Table of volume per atom and net spin moment per atom for crystals that contain copper

We calculated the volume per atom and net spin moment per atom of 13 crystals that contain copper with PBE+U. The calculations were run in VASP. The results are in the table. We did not calculate the mean atomic mass. It comes directly from the formula of each crystal.

```
crystal	volume per atom (Å³)	mean atomic mass (u)	net moment per atom (μB)
Eu5CuPb3 (P6_3/mcm)	34.24	161	4.0
Gd3CuSnS7 (P6_3)	22.12	73	1.8
Sr2EuCu8Pb3 (Pnnm)	21.37	104	0.5
ErYCu2 (Heusler)	20.80	96	0.8
Gd2Zn2CuRh (Pnma)	19.51	102	2.5
Eu2Cu3As2P2 (Ibam)	19.50	78	1.5
Cs2FeCuF6 (P-3m1)	19.37	50	0.5
EuAl4Cu (Cmcm)	18.77	54	0.0
Gd2Cu4SiGe3 (P4mm)	17.07	81	0.0
Eu2Ni5Cu5 (Pmmm)	14.92	76	1.1
MnCu2SiO4 (Pc)	12.80	34	0.6
MnCoCuF6 (P-31c)	12.33	32	0.1
V4Cu3AgO12 (Immm)	10.07	35	0.0
```

The net spin moment per atom and the volume per atom tend to rise together. A crystal with a larger net spin moment per atom usually has a larger volume per atom too. Eu2Ni5Cu5 and Sr2EuCu8Pb3 go against this trend. The net spin moment per atom of Eu2Ni5Cu5 is larger (1.1 μB against 0.5 μB). But its volume per atom is smaller (14.92 Å³ against 21.37 Å³). The same happens with MnCu2SiO4 and EuAl4Cu. MnCu2SiO4 has a larger net spin moment per atom than EuAl4Cu, 0.6 μB compared with 0.0 μB. Its volume per atom is smaller, though: 12.80 Å³ compared with 18.77 Å³.